Point defects in crystals that contain arsenic: outward shift of the neighbours and maximum shift of a host atom

Here we have 16 point defects in crystals that contain arsenic, and for each one the outward shift of the neighbours and maximum shift of a host atom were calculated with SevenNet-l3i5, using SevenNet 0.13.0.

| crystal | crystal structure | defect | mean outward shift of neighbours (Å) | max. shift of a host atom (Å) |
|---|---|---|---|---|
| LiGaAsI | R3m | I-on-Li antisite, cell of 28 atoms | 0.4 | 1.02 |
| In2AsN | R3m | In vacancy (3-fold site), cell of 51 atoms | 0.6 | 0.58 |
| Li6SbAsO8 | P2 | O vacancy (next to 1 As), cell of 31 atoms | −0.1 | 0.46 |
| AlGaAsN | P3m1 | As vacancy, cell of 35 atoms | −0.2 | 0.46 |
| Al2SbAs | P3m1 | Sb-on-Al antisite (next to 1 As and 3 Sb), cell of 36 atoms | 0.2 | 0.30 |
| GaAlAs2 | Cm | Al vacancy (site 3 of 3), cell of 23 atoms | −0.2 | 0.25 |
| GaAl3As4 | P-43m | Al vacancy, cell of 31 atoms | −0.2 | 0.23 |
| Ga2In6As7P | Pm | As-on-In antisite (site 4 of 6), cell of 32 atoms | −0.1 | 0.21 |
| Al2GaIn3As6 | P3m1 | Ga-on-As antisite (site 2 of 6), cell of 36 atoms | 0.0 | 0.18 |
| TaNb3AsP3 | Pmm2 | Nb vacancy (next to 4 As and 2 P), cell of 31 atoms | −0.1 | 0.13 |
| ZrAs | P6_3/mmc | As-on-Zr antisite, cell of 32 atoms | 0.0 | 0.12 |
| Al3SbAs2 | I-4m2 | Al-on-Sb antisite, cell of 54 atoms | −0.1 | 0.10 |
| Al2AsP | R3m | As-on-P antisite, cell of 28 atoms | 0.1 | 0.08 |
| BaNaCeAsO6 | F-43m | Na vacancy, cell of 39 atoms | 0.1 | 0.08 |
| In8As7P | I-42m | P-on-As antisite (site 2 of 3), cell of 32 atoms | −0.1 | 0.07 |
| Ca3Ag3AsP2 | P-6 | P vacancy (next to 3 Ag and 6 Ca), cell of 26 atoms | 0.1 | 0.06 |

The I-on-Li antisite in LiGaAsI comes out with the largest maximum shift of a host atom in the table, 1.02 Å, while the P vacancy in Ca3Ag3AsP2 has the smallest, 0.06 Å. Sorting by maximum shift of a host atom leaves the outward shifts of the neighbours scattered, so for this set there is no clear link between them. If you split the table, the 5 crystals that contain phosphorus come to a mean maximum shift of a host atom of 0.11 Å, and the rest to 0.34 Å.